Calculated elastic constant C33, minimum optical phonon frequency and volume per atom for crystals that contain gold

This entry lists 14 crystals that contain gold together with their elastic constant C33, minimum optical phonon frequency and volume per atom, which I obtained from MACE-MPA-0 calculations in MACE 0.3.16.

| crystal | structure | C33 (GPa) | min. optical phonon at Γ (cm⁻¹) | volume per atom (Å³) |
|---|---|---|---|---|
| Nb3Au4 | I4/mmm | 263.0 | 51.8 | 17.920 |
| GaAuTeSe | P4/mmm | 108.6 | -51.8 | 23.231 |
| AlAuS2 | R-3m | 295.7 | 85.6 | 19.903 |
| InAuTe2 | R3m | 32.5 | 22.2 | 35.624 |
| NiAuPb4 | I422 | 79.2 | 11.7 | 24.567 |
| AlAuTe2 | P-3m1 | 98.0 | 32.8 | 25.301 |
| Al2Cu2Ag2Au3 | P3m1 | 164.7 | 32.1 | 15.914 |
| AgAuPdSn | R-3m | 135.7 | 26.9 | 18.394 |
| Co2Au4Pd3Sb3 | P3m1 | 110.1 | 10.2 | 20.229 |
| CuAu5Sn6 | P-3m1 | 111.8 | 24.3 | 23.108 |
| Fe2Co2Au3Pt | P4mm | 168.1 | 58.4 | 14.809 |
| Mn4Zn3Au | P4/mmm | 131.9 | 72.3 | 14.583 |
| LaAl7Au3 | R-3c | 229.7 | 76.8 | 18.779 |
| Rb4AuIrC4 | P-3m1 | 268.4 | 35.5 | 26.955 |

Where the minimum optical phonon frequency is higher, the elastic constant C33 tends to be higher too, with some exceptions. An exception I find is InAuTe2, whose minimum optical phonon frequency (22.2 cm⁻¹) is higher than that of GaAuTeSe (-51.8 cm⁻¹) while its elastic constant C33 (32.5 GPa) is lower than that of GaAuTeSe (108.6 GPa).

Another case that does not fit is AlAuTe2 compared with CuAu5Sn6. The minimum optical phonon frequency of AlAuTe2 is higher (32.8 cm⁻¹ for AlAuTe2, 24.3 cm⁻¹ for CuAu5Sn6), while its elastic constant C33 is lower (98.0 GPa for AlAuTe2, 111.8 GPa for CuAu5Sn6). AlAuS2 has the highest elastic constant C33 in the table, 295.7 GPa, and InAuTe2 the lowest, 32.5 GPa. I get a mean elastic constant C33 of 79.7 GPa for the 3 crystals that contain tellurium and 178.0 GPa for the remaining ones. A negative value in this table of phonon frequencies stands for an imaginary frequency. I take that to mean the structure is not stable in this form. Whether all of these crystals can be made is not something these calculations show. Some of them have only been proposed on paper.